This table gives calculated values of the mean nearest-neighbour distance, maximum zone-centre phonon frequency without LO shift and minimum optical phonon frequency for 14 crystals of space group P4/mmm that contain nitrogen. The calculations used PET-OMAD-S and were carried out in UPET 0.3.1.

| crystal | mean nearest-neighbour distance (Å) | max. phonon at Γ, no LO shift (cm⁻¹) | min. optical phonon at Γ (cm⁻¹) |
|---|---|---|---|
| CsN3 | 1.69 | 2108 | 90 |
| YScB2N4 | 1.87 | 943 | -640 |
| Al5GaN6 | 2.02 | 815 | 155 |
| YScAl2N4 | 2.14 | 752 | -265 |
| ScBN2 | 2.09 | 745 | -720 |
| Ga5Sb4N | 2.56 | 646 | -194 |
| HfTaCN | 2.23 | 606 | 131 |
| Ta2CN | 2.20 | 604 | -90 |
| ZrTaCN | 2.24 | 604 | 167 |
| ZrTiN2 | 2.20 | 578 | 225 |
| ZrNbN2 | 2.23 | 509 | -49 |
| Sr6CSN2 | 2.67 | 487 | -165 |
| Sr6TeCN2 | 2.70 | 482 | -154 |
| Ga2PN | 2.35 | 403 | -240 |

In general, the mean nearest-neighbour distance tends to be smaller where the maximum zone-centre phonon frequency without LO shift is higher. One deviation concerns Ga5Sb4N and ZrTiN2. The maximum zone-centre phonon frequency without LO shift is higher for Ga5Sb4N, at 646 cm⁻¹ against 578 cm⁻¹, but the mean nearest-neighbour distance of Ga5Sb4N, 2.56 Å, is larger than that of ZrTiN2, 2.20 Å. Of all the entries, Sr6TeCN2 shows the largest mean nearest-neighbour distance (2.70 Å), while CsN3 shows the smallest mean nearest-neighbour distance (1.69 Å).

The phonon frequencies are tabulated with imaginary values shown as negative. An imaginary frequency signifies that this form of the structure is not stable.